### Summary of volumes per atom in crystals of space group C2/m that contain arsenic

The table lists volumes per atom for 16 crystals of space group C2/m that contain arsenic, calculated with PBE in GPAW. Mean atomic masses come directly from the formulas, not from the calculations.

```
crystal     mean atomic mass (u)  volume per atom (Å³)
NbAs2                       80.9                 18.34
Ba3Cd2As4                  104.1                 30.56
BaZnPdAs2                   91.8                 22.75
BaNi2As2                    80.9                 20.47
Ta2As3P                    102.9                 17.82
BaPd2As2                   100.0                 21.95
As2Te3                     106.5                 30.29
Sr2LaTaAs4                  99.3                 26.70
Zn2As2O7                    35.7                 12.49
TaAsP                       95.6                 17.29
K4AgAuAs2                   76.4                 30.64
Nb2As3P                     73.6                 17.83
TaMoAs3                    100.3                 18.31
AlBAs2                      46.9                 18.58
WAs2                       111.2                 17.31
NbAsP                       66.3                 17.31
```

Across these crystals, the volume per atom says little about the mean atomic mass. Of all entries, K4AgAuAs2 has the largest volume per atom, at 30.64 Å³, and Zn2As2O7 the smallest, at 12.49 Å³.